# Distance to the site's neighbours, maximum atomic spin moment and change in volume per atom computed for tungsten-doped crystals

Listed below are 11 tungsten-doped crystals together with their distance to the site's neighbours, maximum atomic spin moment and change in volume per atom. All values were obtained from PBEsol calculations performed in the unnamed plane-wave code.

```
crystal     crystal structure                     defect  mean distance to neighbours (Å)  max. spin moment of an atom (μB)  change in volume (%)
YVO4                   I4_1/a  W-doped, cell of 24 atoms                             1.80                              0.24                   1.1
BiVO4                  I4_1/a  W-doped, cell of 24 atoms                             1.82                              0.22                   1.7
CrIr3              Cu3Au type  W-doped, cell of 32 atoms                             2.69                              1.79                   0.9
ZnSnP2                  I-42d  W-doped, cell of 32 atoms                             2.34                              0.83                  -1.2
Ni                        fcc  W-doped, cell of 27 atoms                             2.47                              0.61                   1.6
Cu2ZnSnS4                 I-4  W-doped, cell of 32 atoms                             2.30                              0.95                  -1.3
NbV3O8                   C2/m  W-doped, cell of 48 atoms                             1.93                              1.07                  -0.1
TaAlO4                   Pbcn  W-doped, cell of 48 atoms                             1.98                              0.36                  -0.2
Cu2ZnSnSe4                I-4  W-doped, cell of 40 atoms                             2.42                              1.03                  -1.0
GaP               zinc blende  W-doped, cell of 32 atoms                             2.33                              0.45                   0.3
FeNi3              Cu3Au type  W-doped, cell of 32 atoms                             2.51                              2.86                   1.4
```

W-doped CrIr3 shows the largest distance to the site's neighbours in the set, 2.69 Å, while W-doped YVO4 shows the smallest, 1.80 Å. In general, a larger distance to the site's neighbours is accompanied by a larger maximum atomic spin moment, with some exceptions. One case that departs from this is W-doped Ni, whose distance to the site's neighbours of 2.47 Å exceeds the 1.93 Å of W-doped NbV3O8, while its maximum atomic spin moment of 0.61 μB is smaller than the 1.07 μB of W-doped NbV3O8. The 4 crystals that contain oxygen have a mean distance to the site's neighbours of 1.88 Å, compared with 2.44 Å for the others.